So what we're looking at is effective electron mass and minimum direct gap for 12 crystals that contain germanium, all calculated with LAK in VASP 6.6.1.

```
crystal           structure  electron mass (mₑ)  minimum direct gap (eV)
GePbC2                P-4m2                0.05                     0.37
Ti2SiGeO8              C2/m                0.77                     1.70
CsGeBr3    cubic perovskite                0.15                     0.99
SiGeO4                  I-4                0.51                     5.41
MgGe2TeO6             Fm-3m                0.36                     2.59
HfGeO4                 Cmmm                0.38                     2.50
Hf2SiGeO8              C2/m                0.44                     2.42
Zr3GeO8                Pmmm                0.39                     2.00
K2GeSnO4                 C2                1.14                     3.13
Ti3GeO8                  P2                1.59                     2.89
Hf2SiGeO8              Imm2                0.45                     3.34
K2GePbO4                 C2                1.24                     3.45
```

For minimum direct gap, the two ends are SiGeO4 at 5.41 eV and GePbC2 at 0.37 eV. Now compare minimum direct gap with effective electron mass: crystals with a larger minimum direct gap mostly have a larger effective electron mass too. Against the trend, SiGeO4 has a larger minimum direct gap than Ti3GeO8, 5.41 eV against 2.89 eV, and an effective electron mass that is smaller, 0.51 mₑ against 1.59 mₑ. We can write down one more exception with MgGe2TeO6 and Ti2SiGeO8. The minimum direct gap is larger for MgGe2TeO6, 2.59 eV compared with 1.70 eV for Ti2SiGeO8. For effective electron mass, though, the value of MgGe2TeO6, 0.36 mₑ, is smaller than the value of Ti2SiGeO8, 0.77 mₑ.